GPAW was used with r2SCAN to calculate the maximum gap near the Fermi level and defect formation energy of 6 point defects in crystals that contain sulfur. The table gives the results.

| crystal | crystal structure | defect | max. gap near the Fermi level (eV) | defect formation energy (eV) |
|---|---|---|---|---|
| Sn4Se3S5 | R3m | S-on-Se antisite, cell of 24 atoms | 0.989 | -0.1 |
| Cd4Se3S | P3m1 | S interstitial, cell of 33 atoms | 0.911 | 1.2 |
| Ga2HgS4 | I-4 | S interstitial, cell of 36 atoms | 1.385 | 1.8 |
| Mg8TeSe3S4 | P3m1 | Te interstitial, cell of 49 atoms | 2.257 | 2.0 |
| Cd4SeS3 | P3m1 | Cd vacancy (site 3 of 4), cell of 31 atoms | 1.474 | 4.3 |
| Sr4Se3S | Pm-3m | S vacancy, cell of 31 atoms | 2.345 | 5.3 |

The defect formation energy is highest for the S vacancy in Sr4Se3S and lowest for the S-on-Se antisite in Sn4Se3S5. The values are 5.3 eV and -0.1 eV. In most pairs of crystals, the one with the higher defect formation energy also has the larger maximum gap near the Fermi level. The S interstitial in Cd4Se3S is an exception. Its defect formation energy is higher than that of the S-on-Se antisite in Sn4Se3S5, 1.2 eV against -0.1 eV. Yet its maximum gap near the Fermi level is smaller, 0.911 eV against 0.989 eV.

The defects considered are neutral. Energies use the pure elements as the source and sink of atoms.